Listed below are the maximum atomic spin moments of 15 crystals of space group Pmm2, as calculated with PBEsol in SIESTA. The atomic positions and cell shapes were relaxed with PBE first. Unlike the other columns, the mean atomic mass is simply worked out from the formula. A calculation of this kind doesn't tell us whether a crystal can be made. Some of the crystals listed here exist only on paper.

```
crystal,mean atomic mass (u),max. spin moment of an atom (μB)
MnCoPdPt,104,3.6
FeNi6Pt,75,3.0
Fe3WMo2Ge2,86,2.4
CoNiCu2,61,1.6
CoNiPd2,83,1.9
Co2NiRh,70,1.8
CoNiCuPd,72,1.8
CoNiCuRh,71,1.8
Mn4Fe3CoPt4,102,3.6
Fe3CoAg4Pt4,120,3.3
CoCuAuPt,129,1.9
CoNiSi2,43,0.3
ScZr2V,70,1.7
Co2Ni2Cu3Pd,67,1.7
TaVCN,64,0.0
```

The mean maximum atomic spin moment is 3.1 μB for the 5 crystals that contain platinum and 1.5 μB for all others. Crystals with a larger maximum atomic spin moment mostly have a higher mean atomic mass as well. Mn4Fe3CoPt4 and CoCuAuPt go against this tendency. With a maximum atomic spin moment of 3.6 μB, Mn4Fe3CoPt4 is above CoCuAuPt (1.9 μB), while the mean atomic mass of Mn4Fe3CoPt4, 102 u, is lower than that of CoCuAuPt, 129 u.